# Maximum atomic spin moment and band gap on the k-point mesh of crystals of four elements

The table below lists the maximum atomic spin moment and band gap on the k-point mesh of 14 crystals of four elements, which I calculated with PBE+U in VASP 6.6.1. Gaps under 0.1 eV are given as zero. The mean atomic mass was not a result of the calculations but followed from the formula.

| crystal | structure | max. spin moment of an atom (μB) | mean atomic mass (u) | gap on the k-point mesh (eV) |
|---|---|---|---|---|
| Li2Nb2MnO7 | I4/mmm | 4.69 | 31 | 1.44 |
| CsGdGeSe4 | P2_12_12_1 | 6.88 | 97 | 1.60 |
| V3Cu2BiO8 | P-1 | 1.86 | 44 | 0.59 |
| RbMn2Cr2O8 | C2/m | 3.29 | 33 | 0.00 |
| Sr4NbCoO8 | Cmmm | 0.00 | 45 | 1.74 |
| EuCo4Ni6Si2 | P4/nmm | 6.64 | 61 | 0.00 |
| NaMnNiO4 | Imma | 3.18 | 29 | 0.00 |
| ZnCr4CoO8 | F-43m | 2.96 | 33 | 2.46 |
| KNiMo2O8 | P-3m1 | 1.72 | 35 | 0.00 |
| CaTlNiO4 | P2_12_12_1 | 2.05 | 52 | 0.84 |
| Mn2BiSb3O8 | Ama2 | 4.60 | 58 | 1.60 |
| Ba2GdRu4Ge16 | I4/mmm | 6.93 | 87 | 0.00 |
| MnFeSiO4 | P2_12_12_1 | 4.62 | 29 | 2.61 |
| CrCdGeO4 | Pnma | 3.74 | 43 | 0.15 |

Across these crystals, knowing the mean atomic mass told little about the band gap on the k-point mesh. I split the table into the 4 crystals that contain nickel and the remainder. The mean band gap on the k-point mesh was 0.21 eV for the first group and 1.22 eV for the second.